# Crystals of three elements: maximum atomic spin moment and mean nearest-neighbour distance from calculations

What you see in the table are the maximum atomic spin moment and mean nearest-neighbour distance of 9 crystals of three elements, calculated with optB88-vdW using SIESTA.

```
crystal           max. spin moment of an atom (μB)  mean nearest-neighbour distance (Å)
NiICl (R3m)                                   1.34                               2.5681
Mn2FeNi (P4/mmm)                              2.97                               2.4698
CoCuAg (P3m1)                                 1.63                               2.5721
CoNiCu (Imm2)                                 1.60                               2.4842
Mn2PBr (P3m1)                                 3.61                               2.3769
MnPS3 (C2/m)                                  4.23                               2.1807
FeClO (Pmmn)                                  3.54                               2.0768
CdCoSe2 (P-4m2)                               2.32                               2.6425
Ti2I3Cl3 (Pm)                                 0.00                               2.5623
```

The mean nearest-neighbour distance and the maximum atomic spin moment mostly pull in opposite directions here. Where the mean nearest-neighbour distance is larger, the maximum atomic spin moment is usually smaller. Not every pair fits. For CdCoSe2 the mean nearest-neighbour distance is 2.6425 Å and for Ti2I3Cl3 it is 2.5623 Å, so CdCoSe2 is ahead there. Its maximum atomic spin moment, however, is larger: 2.32 μB for CdCoSe2, 0.00 μB for Ti2I3Cl3.